**Computed values for point defects in crystals that contain silicon: maximum gap near the Fermi level and maximum atomic spin moment**

The table covers 6 point defects in crystals that contain silicon. Its columns give the maximum gap near the Fermi level and maximum atomic spin moment, as calculated with HSE06+D3(BJ) in VASP. The calculations used structures relaxed beforehand with PBEsol.

| crystal | crystal structure | defect | max. gap near the Fermi level (eV) | max. spin moment of an atom (μB) |
|---|---|---|---|---|
| Si2GeO6 | C2 | Al-doped, cell of 36 atoms | 5.850 | 0.26 |
| MgSiN2 | Pna2_1 | Ag-doped, cell of 32 atoms | 3.502 | 0.30 |
| SiGe5N8 | F-43m | Ga-doped, cell of 28 atoms | 2.790 | 0.12 |
| Si3Ge3N8 | Pm | Si vacancy (site 1 of 3), cell of 27 atoms | 1.823 | 0.70 |
| Si5GeN8 | R-3m | C-doped, cell of 28 atoms | 1.613 | 0.35 |
| Si3N4 | I-43d | Bi-doped, cell of 28 atoms | 1.579 | 0.15 |

In this table, the maximum gap near the Fermi level and the maximum atomic spin moment show no clear relation. The maximum gap near the Fermi level of Al-doped Si2GeO6 is 5.850 eV. This is the largest value in the table. The maximum gap near the Fermi level of Bi-doped Si3N4 is the smallest, at 1.579 eV.